For 12 crystals that contain arsenic, I calculated band gaps with HSE06 in VASP, and the table collects them. Structures came from an earlier relaxation with r2SCAN. Mean atomic mass in the table comes from the formula, not from the calculations.

<table>
<tr><th>crystal</th><th>structure</th><th>band gap (eV)</th><th>mean atomic mass (u)</th></tr>
<tr><td>Al4AsN3</td><td>Pm-3m</td><td>1.464</td><td>28.11</td></tr>
<tr><td>KAs4IO6</td><td>P6/mmm</td><td>3.576</td><td>46.81</td></tr>
<tr><td>AlGa5As2P4</td><td>Cm</td><td>2.130</td><td>54.11</td></tr>
<tr><td>Ga4AsP3</td><td>P3m1</td><td>1.821</td><td>55.84</td></tr>
<tr><td>SrAl2As2</td><td>P6_3/mmc</td><td>0.689</td><td>58.29</td></tr>
<tr><td>Al3In2As4P</td><td>Imm2</td><td>1.869</td><td>64.12</td></tr>
<tr><td>Ga4As3P</td><td>R3m</td><td>1.642</td><td>66.83</td></tr>
<tr><td>Mg2GeSnAs4</td><td>I-4</td><td>1.392</td><td>67.45</td></tr>
<tr><td>BaAsH</td><td>R3m</td><td>1.332</td><td>71.09</td></tr>
<tr><td>ZnSnAsP</td><td>Cc</td><td>1.149</td><td>72.50</td></tr>
<tr><td>AlGaBiAs</td><td>I2_12_12_1</td><td>0.546</td><td>95.15</td></tr>
<tr><td>AlIn2BiAs2</td><td>Cm</td><td>0.000</td><td>102.57</td></tr>
</table>

Crystals with a larger band gap mostly have a lower mean atomic mass, though not in every case. Not every crystal follows the trend. For Al3In2As4P the band gap is 1.869 eV, larger than the 1.464 eV of Al4AsN3, and still its mean atomic mass (64.12 u) is higher than that of Al4AsN3 (28.11 u). KAs4IO6 has the largest band gap here (3.576 eV), and AlIn2BiAs2 the smallest (0.000 eV).